# Computed mean nearest-neighbour distance, longitudinal speed of sound and Poisson's ratio of elemental crystals

Here we gather the calculated mean nearest-neighbour distance, longitudinal speed of sound and Poisson's ratio of 8 elemental crystals. Every value was obtained with GFN1-xTB using tblite 0.8.0.

| crystal | structure | mean nearest-neighbour distance (Å) | longitudinal speed of sound (km/s) | Poisson's ratio |
|---|---|---|---|---|
| Ag | hcp | 2.9788 | 3.928 | 0.397 |
| Nb | bcc | 2.9155 | 4.262 | 0.338 |
| Pd | fcc | 2.8177 | 3.793 | 0.472 |
| Ir | hcp | 2.7572 | 3.813 | 0.350 |
| Rh | fcc | 2.7214 | 5.090 | 0.304 |
| Ge | Pm-3m | 2.7060 | 4.762 | 0.369 |
| Ge | P6_3/mmc | 2.5055 | 4.736 | 0.307 |
| Ge | Cmcm | 2.4861 | 4.533 | 0.315 |

As a tendency, the crystals whose Poisson's ratio is higher show a lower longitudinal speed of sound, even if a few do not fit. Ge (Pm-3m) and Nb run against this tendency. Ge (Pm-3m) has the higher Poisson's ratio (0.369 against 0.338), while its longitudinal speed of sound of 4.762 km/s is higher than the 4.262 km/s of Nb. The Poisson's ratio ranges from 0.304 for Rh up to 0.472 for Pd, so these two crystals mark the lowest and the highest Poisson's ratio in the table.